Using the unnamed code at the PBEsol level, we computed the densities of 12 crystals that contain nickel. The table collects these results. No calculation is behind the mean atomic mass. The formula of each crystal determines it.

| crystal | structure | density (g/cm³) | mean atomic mass (u) |
|---|---|---|---|
| TiNi2B | Heusler | 7.12 | 44 |
| Al5NiPt | R3m | 6.28 | 56 |
| NiCu3 | Cu3Au type | 9.39 | 62 |
| Ni2BC | P-1 | 7.05 | 35 |
| Lu3YNi4Sb4 | P-43m | 9.30 | 111 |
| NiAu2Sn3 | R-3c | 10.93 | 135 |
| Co3NiSi8 | C2/m | 5.07 | 38 |
| NiPd3Ir4Si5Ge3 | Pm | 10.78 | 94 |
| SrNiS3 | P6_3/mmc | 4.19 | 48 |
| Mn3FeNi7Pt5 | P2 | 13.45 | 100 |
| BaNiF6 | R-3m | 4.82 | 39 |
| ZnNiSb | half-Heusler | 8.14 | 82 |

Crystals with a higher mean atomic mass mostly have a higher density as well, although this is a tendency rather than a strict rule. The tendency does not hold for SrNiS3 and Ni2BC. The mean atomic mass of SrNiS3 is higher, 48 u against 35 u, but its density, 4.19 g/cm³, is lower than that of Ni2BC, 7.05 g/cm³. Although SrNiS3 has the heavier atoms, it is less dense than Ni2BC. This is entirely due to the volume per atom, which is 19.219 Å³ for SrNiS3 and 8.258 Å³ for Ni2BC. Density is mean atomic mass over volume per atom, so the extra room more than offsets the extra mass.